Band gap, volume per atom and density computed for crystals of two elements

For 7 crystals of two elements, the band gap, volume per atom and density were calculated with PBE+D4 in CP2K and are given in the table.

```
crystal              band gap (eV)  volume per atom (Å³)  density (g/cm³)
K2Te (antifluorite)            2.1                45.847              2.5
Rb3As (P6_3/mmc)               0.0                44.870              3.1
CsAu (CsCl type)               1.0                40.149              6.8
CdSe5 (Pmn2_1)                 0.3                31.861              4.4
CaHg5 (F-43m)                  0.0                25.676             11.2
Al2Se3 (R3)                    1.1                24.328              4.0
CaCu5 (F-43m)                  0.0                14.297              6.9
```

A tendency is seen for the density to be lower in crystals whose volume per atom is larger. This does not hold for CsAu and Al2Se3. The volume per atom of CsAu is larger, 40.149 Å³ against 24.328 Å³, while its density is higher, 6.8 g/cm³ against 4.0 g/cm³. The atoms of CsAu are heavier on average than those of Al2Se3 (164.94 u against 58.18 u). This is why CsAu is the denser crystal, even though its atoms occupy more volume. Among the crystals listed, the volume per atom is largest for K2Te at 45.847 Å³ and smallest for CaCu5 at 14.297 Å³.